Maximum atomic spin moment, formation energy and volume per atom of crystals that contain oxygen

For 14 crystals that contain oxygen, the table gives the maximum atomic spin moment, formation energy and volume per atom as calculated in VASP at the PBE+U level.

```
crystal      structure  max. spin moment of an atom (μB)  formation energy (eV/atom)  volume per atom (Å³)
RbCo2Ag7O6        C2/m                               2.5                      −0.584                  16.2
Sr2MgCr2O7     P-42_1m                               2.0                      −2.660                  15.4
NaNbCoO4        P4_322                               2.7                      −2.348                  12.6
CrNiPO5           C2/c                               2.9                      −2.300                  11.1
LiMnRhO4          Imma                               3.4                      −1.803                  10.7
CoAgSn2O6         C222                               3.0                      −1.351                  20.2
Ca2CrWO6        P2_1/c                               3.0                      −2.792                  11.9
BaNaVO4           P3m1                               0.0                      −2.740                  16.0
BaFePO5             C2                               4.2                      −2.680                  15.4
CsVMoO6           Imma                               0.0                      −2.227                  14.8
Mg2CoSi2O7     P-42_1m                               2.7                      −2.754                  12.1
Li5CrFe4O10       R-3m                               4.3                      −2.048                   9.4
Mg2VCr2O8         Cmce                               2.0                      −2.376                  11.2
K2Ni2Ge2O7       P-31m                               1.8                      −1.851                  12.5
```

The formation energy is highest for RbCo2Ag7O6, at −0.584 eV/atom, and lowest for Ca2CrWO6, at −2.792 eV/atom. Sorting the rows by formation energy leaves the volume per atom without any recognisable pattern. Averaged over the 4 crystals that contain cobalt, the formation energy is −1.759 eV/atom. For the rest it is −2.348 eV/atom.